For 15 crystals that contain bismuth I ran PBE calculations in Quantum ESPRESSO 7.5. The table shows the resulting minimum direct gaps. I took the crystal structures from an earlier relaxation with PBE+D3(BJ) and did not relax them again. The mean atomic mass isn't a calculated result. It follows directly from the formula.

```
crystal	minimum direct gap (eV)	mean atomic mass (u)
Bi2TeSe2 (R-3m)	0.531	140.70
YBiTe3 (R3m)	0.929	136.14
LiBiBr4 (C2/m)	2.545	89.26
BiSbTeSe2 (R3m)	0.342	123.26
AlBiO3 (R3c)	2.990	56.79
LiBiI4 (C2/m)	2.029	120.59
Bi2Te3 (R-3m)	0.249	160.15
AuBiH4O4 (P2/m)	2.636	47.40
AlBiO3 (R3m)	2.919	56.79
CuBiCl4 (C2/m)	0.686	69.05
BiIO (P4/nmm)	1.862	117.29
TaBiC2 (R3m)	1.193	103.49
Bi2Se3 (R-3m)	0.158	130.97
BiI3 (P-31m)	2.203	147.42
AlBiO3 (P4mm)	2.497	56.79
```

Crystals with a larger minimum direct gap mostly have a lower mean atomic mass, though not in every case. It doesn't hold for every pair. For BiI3 I get a minimum direct gap of 2.203 eV and a mean atomic mass of 147.42 u, for CuBiCl4 a minimum direct gap of 0.686 eV and a mean atomic mass of 69.05 u, so BiI3 has the larger minimum direct gap but its mean atomic mass is higher. Averaged over the 3 crystals that contain selenium, the minimum direct gap is 0.344 eV. For the rest it is 1.895 eV.